### Crystals that contain silicon, calculated volume per atom, effective hole mass and minimum direct gap

We ran rev-vdW-DF2 calculations in CP2K for 11 crystals that contain silicon and report their volume per atom, effective hole mass and minimum direct gap in the following table. The mean atomic mass is listed for reference and follows from the formula, not from any calculation.

| crystal | structure | volume per atom (Å³) | hole mass (mₑ) | mean atomic mass (u) | minimum direct gap (eV) |
|---|---|---|---|---|---|
| SiO2 | I4_1/amd | 8.766 | 2.491 | 20.0 | 6.45 |
| SiO2 | I4/mcm | 12.740 | 2.659 | 20.0 | 5.24 |
| SiC | wurtzite | 10.474 | 0.715 | 20.0 | 4.08 |
| Si2SnO6 | C2 | 13.768 | 2.784 | 30.1 | 3.43 |
| SiS2 | I-42d | 21.500 | 1.042 | 30.7 | 3.00 |
| SiS2 | C222_1 | 23.535 | 1.767 | 30.7 | 2.56 |
| SrAlSiH | P3m1 | 18.907 | 0.906 | 35.9 | 1.32 |
| SiSnP2 | R3m | 26.169 | 0.422 | 52.2 | 1.24 |
| SiGe2 | Imma | 22.670 | 0.081 | 57.8 | 0.43 |
| SiSe2 | Ibam | 28.151 | 1.263 | 62.0 | 1.71 |
| SiTe2 | I-42d | 33.430 | 0.360 | 94.4 | 1.31 |

Of all entries, Si2SnO6 has the largest effective hole mass (2.784 mₑ), while SiGe2 has the smallest (0.081 mₑ). The effective hole mass and the minimum direct gap broadly follow each other in this table: where one is larger, the other is mostly larger. Against the tendency, the minimum direct gap of SiS2 (C222_1) is smaller than that of SiC (2.56 eV against 4.08 eV), even though SiS2 (C222_1) has the larger effective hole mass (1.767 mₑ against 0.715 mₑ). For the 3 entries that contain oxygen, the effective hole mass averages 2.645 mₑ. The remaining entries average 0.820 mₑ.